# Volume per atom, density and formation energy in crystals that contain boron

VASP 6.6.1 calculations with rev-vdW-DF2 provided the volume per atom, density and formation energy of the 11 crystals that contain boron in the table.

| crystal | structure | volume per atom (Å³) | density (g/cm³) | formation energy (eV/atom) |
|---|---|---|---|---|
| B4SbN3 | P-6m2 | 12.72 | 3.377 | 1.168 |
| YHf2B6 | R-3m | 10.49 | 8.981 | −0.897 |
| Al4B4PN7 | Pmm2 | 12.25 | 2.375 | −0.699 |
| BSbN2 | Amm2 | 12.72 | 5.243 | −0.302 |
| ScB7P8 | Pmm2 | 15.49 | 2.469 | 0.115 |
| GaB5P3N3 | P-6m2 | 13.22 | 2.708 | 0.140 |
| InBSb2 | Pmma | 26.52 | 5.778 | 0.484 |
| AlIn2B3N6 | P3m1 | 10.89 | 4.739 | −0.022 |
| Al2GaB3N6 | P3m1 | 8.28 | 4.014 | −0.449 |
| InB5P3N3 | P-6m2 | 14.12 | 2.977 | 0.501 |
| BSbP2 | P3m1 | 20.00 | 4.038 | 0.249 |

The formation energy ranges from −0.897 eV/atom for YHf2B6 to 1.168 eV/atom for B4SbN3. Where the formation energy is higher, the volume per atom is mostly larger too.

B4SbN3 and ScB7P8 are one exception. B4SbN3 has the higher formation energy of the two, 1.168 eV/atom compared with 0.115 eV/atom, while its volume per atom, 12.72 Å³, is smaller than that of ScB7P8, 15.49 Å³. Another exception concerns InB5P3N3 and BSbP2. The formation energy of InB5P3N3, 0.501 eV/atom, is higher than that of BSbP2, 0.249 eV/atom, yet the volume per atom of InB5P3N3, 14.12 Å³, is smaller than that of BSbP2, 20.00 Å³. The 4 crystals in the table that contain antimony differ in mean formation energy from the others: 0.400 eV/atom compared with −0.187 eV/atom.